This table covers 8 crystals that contain lutetium. Their maximum atomic spin moment and formation energy were obtained from calculations with PBE in VASP. Mean atomic masses in the table follow from the formulas and are not outputs of the calculations.

| crystal | mean atomic mass (u) | max. spin moment of an atom (μB) | formation energy (eV/atom) |
|---|---|---|---|
| LuMnCoO4 (R3m) | 50 | 3.62 | −2.11 |
| LuGaFe2 (Pnma) | 89 | 2.25 | −0.14 |
| LuCo9Ge2 (I4_1/amd) | 71 | 1.21 | −0.16 |
| Lu2Cr4Si3P2 (Ibam) | 64 | 0.75 | −0.49 |
| LuIn4Ni2Pt2 (P6_3/mmc) | 127 | 0.00 | −0.50 |
| LuIn4Ni2 (Pnma) | 107 | 0.00 | −0.26 |
| LuNi2C (P6_222) | 76 | 0.00 | −0.35 |
| Lu4Ni7Ge6 (Im-3m) | 91 | 0.00 | −0.67 |

A mean maximum atomic spin moment of 0.00 μB applies to the 4 crystals that contain nickel, while the rest average 1.96 μB. As the mean atomic mass increases, the maximum atomic spin moment tends to decrease. Take LuGaFe2 and Lu2Cr4Si3P2. The mean atomic mass of LuGaFe2 is higher, 89 u against 64 u, but its maximum atomic spin moment, 2.25 μB, is larger than that of Lu2Cr4Si3P2, 0.75 μB. The results say nothing about whether all of these crystals can be produced, and some are purely hypothetical.